Here we look at 8 crystals that contain selenium. Their minimum direct gaps were calculated with SCAN, using VASP, and are collected in the table. Before these calculations, the structures were relaxed with a different method, PBE+D3(BJ). The mean atomic mass in the table is simply derived from the formula of each crystal.

| crystal | mean atomic mass (u) | minimum direct gap (eV) |
|---|---|---|
| Al4Te2SeS (P3m1) | 59.3 | 1.716 |
| W2Mo2Se3S5 (P3m1) | 79.7 | 1.149 |
| Ga4Te2SeS (P3m1) | 80.6 | 0.448 |
| Ga2TeSe (P-6m2) | 86.5 | 0.338 |
| Mo4Te3Se5 (P3m1) | 96.8 | 0.911 |
| In4Te2SeS (P3m1) | 103.2 | 0.284 |
| WMoTeSe3 (P3m1) | 107.4 | 0.982 |
| WTeSe (P-3m1) | 130.1 | 1.457 |

Of the crystals in the table, Al4Te2SeS has the largest minimum direct gap, 1.716 eV, and In4Te2SeS the smallest, 0.284 eV. If we sort the crystals by minimum direct gap, the mean atomic mass goes up and down without a clear pattern.

Calculations of this kind do not tell us whether all of these crystals can be made. Some of them exist only on paper.